We run PBE+D3(BJ) calculations in CP2K on 11 crystals that contain tin and collect their longitudinal speed of sound, mean nearest-neighbour distance and formation energy in the table below.

| crystal | longitudinal speed of sound (km/s) | mean nearest-neighbour distance (Å) | formation energy (eV/atom) |
|---|---|---|---|
| GeSn2C (P-4m2) | 4.5 | 2.38 | 0.697 |
| Sn3N4 (P6_3/m) | 5.0 | 2.05 | 0.378 |
| InSn (NiAs type) | 2.8 | 3.09 | 0.075 |
| Sn4AsP3 (Pm-3m) | 4.7 | 2.81 | −0.063 |
| Sn4As3P (Pm-3m) | 4.4 | 2.86 | −0.075 |
| MgCuSn (half-Heusler) | 4.7 | 2.69 | −0.110 |
| LiMgSn (half-Heusler) | 4.1 | 2.76 | −0.115 |
| AuSn (NiAs type) | 3.2 | 2.84 | −0.144 |
| MgAuSn (half-Heusler) | 3.5 | 2.80 | −0.386 |
| RbKSn2O3 (R-3m) | 3.6 | 2.36 | −1.431 |
| ZnSnO3 (R32) | 5.8 | 2.05 | −1.456 |

ZnSnO3 has the highest longitudinal speed of sound in the table, 5.8 km/s, and InSn has the lowest, 2.8 km/s. The table shows a clear tendency. Crystals whose mean nearest-neighbour distance is larger mostly have a longitudinal speed of sound that is lower. Sn4AsP3 breaks this: its mean nearest-neighbour distance is 2.81 Å against 2.36 Å for RbKSn2O3, so it has the larger mean nearest-neighbour distance, yet its longitudinal speed of sound of 4.7 km/s is higher than the 3.6 km/s of RbKSn2O3.